For 7 point defects in crystals that contain tantalum, maximum atomic spin moment and maximum gap near the Fermi level were computed. The method was WC, and the program was SIESTA 5.4.2. The table shows the results. The crystal structures were relaxed beforehand with PBE, a different method.

```json
[
  {"crystal": "TaFeO4", "crystal structure": "P2_1/c", "defect": "O interstitial, cell of 37 atoms", "max. spin moment of an atom (μB)": 3.86, "max. gap near the Fermi level (eV)": 0.6},
  {"crystal": "Ba2ScTaO6", "crystal structure": "Amm2", "defect": "P-doped, cell of 30 atoms", "max. spin moment of an atom (μB)": 0.67, "max. gap near the Fermi level (eV)": 1.0},
  {"crystal": "Na2TaNbO6", "crystal structure": "R3", "defect": "N-doped, cell of 30 atoms", "max. spin moment of an atom (μB)": 0.60, "max. gap near the Fermi level (eV)": 1.5},
  {"crystal": "Li2TaNbO6", "crystal structure": "R3", "defect": "Nb vacancy, cell of 39 atoms", "max. spin moment of an atom (μB)": 1.00, "max. gap near the Fermi level (eV)": 2.0},
  {"crystal": "TaNbAl2N4O2", "crystal structure": "P1", "defect": "Al vacancy (site 1 of 2), cell of 29 atoms", "max. spin moment of an atom (μB)": 0.88, "max. gap near the Fermi level (eV)": 2.4},
  {"crystal": "YTaSi2O8", "crystal structure": "I-4m2", "defect": "H interstitial, cell of 37 atoms", "max. spin moment of an atom (μB)": 0.31, "max. gap near the Fermi level (eV)": 3.3},
  {"crystal": "YTaO4", "crystal structure": "P2/c", "defect": "F-doped, cell of 24 atoms", "max. spin moment of an atom (μB)": 0.54, "max. gap near the Fermi level (eV)": 3.8}
]
```

The maximum gap near the Fermi level is largest for F-doped YTaO4 (3.8 eV) and smallest for the O interstitial in TaFeO4 (0.6 eV). Crystals with a larger maximum atomic spin moment mostly have a smaller maximum gap near the Fermi level. The Nb vacancy in Li2TaNbO6 and P-doped Ba2ScTaO6 break the trend. The maximum atomic spin moment is larger for the Nb vacancy in Li2TaNbO6 (1.00 μB) than for P-doped Ba2ScTaO6 (0.67 μB). The maximum gap near the Fermi level is larger for the Nb vacancy in Li2TaNbO6 (2.0 eV) than for P-doped Ba2ScTaO6 (1.0 eV).